Films with (100) faces and their calculated electron affinity, ionisation energy and minimum direct gap

We consider 12 films with (100) faces. Their electron affinity, ionisation energy and minimum direct gap, given in the table, are results of PBE+D3(BJ) calculations carried out in CP2K 2026.2. Before these calculations, the structures were relaxed with a different method, PBE.

```
crystal          crystal structure                   film  electron affinity (eV)  ionisation energy (eV)  minimum direct gap (eV)
CsCSN(100)                       –  8 Å, S at the surface                     1.4                     5.4                    4.082
ZnGeN2(100)                 Pna2_1                  5.5 Å                     4.2                     5.7                    1.555
GaInN2(100)                 Pmn2_1                 10.2 Å                     4.7                     5.5                    0.789
BaCdSbF(100)                P4/nmm                  4.6 Å                     3.0                     3.7                    0.691
AlIn4P5(100)                   I-4                 13.9 Å                     3.4                     4.4                    1.121
SnSiO4(100)                   P2_1                  9.3 Å                     5.5                     8.1                    2.573
Al5P4N(100)                   Imm2                  7.5 Å                     4.2                     5.7                    1.592
Mg2ZnO3(100)                  C2/m                  6.4 Å                     3.0                     5.3                    2.363
Al2InAs2P(100)                Imm2                  6.1 Å                     4.9                     5.4                    0.690
Zn5TeSe2S2(100)              I-4m2                  4.0 Å                     3.4                     5.2                    1.792
LaLuS3(100)                 P2_1/m                 20.6 Å                     3.5                     5.5                    2.020
Ag2IBr(100)                 P4/nmm                  4.3 Å                     3.6                     5.7                    2.045
```

A general tendency may be observed here: the larger the electron affinity, the higher, as a rule, the ionisation energy. One exception is Al2InAs2P(100). Its electron affinity of 4.9 eV exceeds the 3.6 eV of Ag2IBr(100), while its ionisation energy, at 5.4 eV, is lower than that of Ag2IBr(100), at 5.7 eV.